**Computed bulk modulus, density and shear modulus of crystals of space group Imm2 that contain rhodium**

The values below were calculated, not measured. They cover bulk modulus, density and shear modulus for 8 crystals of space group Imm2 that contain rhodium and were obtained with PET-OMat-S in UPET. The calculations did not settle whether all of these crystals can be made, and some have never been made.

```
crystal        bulk modulus (GPa)  density (g/cm³)  shear modulus (GPa)
LaSmCu2Rh2                  104.3             9.44                32.27
LaYRh2As2                   107.2             7.58                22.43
LaSmNi2Rh2                  117.3             9.73                39.29
Al6Co2NiPtRh2               173.4             7.92                44.84
NiCuRh                      186.8            10.06                69.20
CoRhRu                      208.4            11.34               140.16
V2CrRh5                     208.6            10.21               100.35
RhRu3                       284.7            12.19               158.21
```

- At the top of the range in shear modulus stood RhRu3 with 158.21 GPa, and at the bottom LaYRh2As2 with 22.43 GPa.
- In most pairs of crystals, the one with the higher shear modulus also had the higher bulk modulus.
- Against this tendency, LaSmCu2Rh2 had a higher shear modulus than LaYRh2As2 (32.27 GPa and 22.43 GPa) but a lower bulk modulus (104.3 GPa and 107.2 GPa).